### Calculated minimum direct gap and effective hole mass of crystals of three elements

For 8 crystals of three elements, the table gives the minimum direct gap and effective hole mass as PBEsol calculations in GPAW yield them. We take the geometries from an earlier relaxation with PBE. We derive the mean atomic mass from the formula rather than from the calculations.

| crystal | structure | minimum direct gap (eV) | hole mass (mₑ) | mean atomic mass (u) |
|---|---|---|---|---|
| ScIn5N6 | Cm | 0.33 | 0.2 | 59 |
| ZnCd3Se4 | P3m1 | 0.43 | 0.1 | 90 |
| InB2P3 | R3 | 0.66 | 0.3 | 38 |
| Ba2Ta2O7 | Fd-3m | 0.93 | 1.0 | 68 |
| GaBP2 | R3m | 1.15 | 0.3 | 36 |
| TaAlO4 | Cmmm | 1.60 | 1.6 | 45 |
| Nb2PbO6 | R3 | 2.53 | 2.2 | 54 |
| LuGaO3 | R32 | 2.75 | 1.9 | 59 |

The effective hole mass and the minimum direct gap mostly rise together in this table. ScIn5N6 and ZnCd3Se4 run against this trend: ScIn5N6 has the larger effective hole mass (0.2 mₑ against 0.1 mₑ), yet its minimum direct gap is smaller, 0.33 eV against 0.43 eV. Of all entries, Nb2PbO6 shows the largest effective hole mass (2.2 mₑ), while ZnCd3Se4 shows the smallest (0.1 mₑ). Of the crystals in the table, 4 contain oxygen. Their mean effective hole mass is 1.7 mₑ, against 0.2 mₑ for the remainder.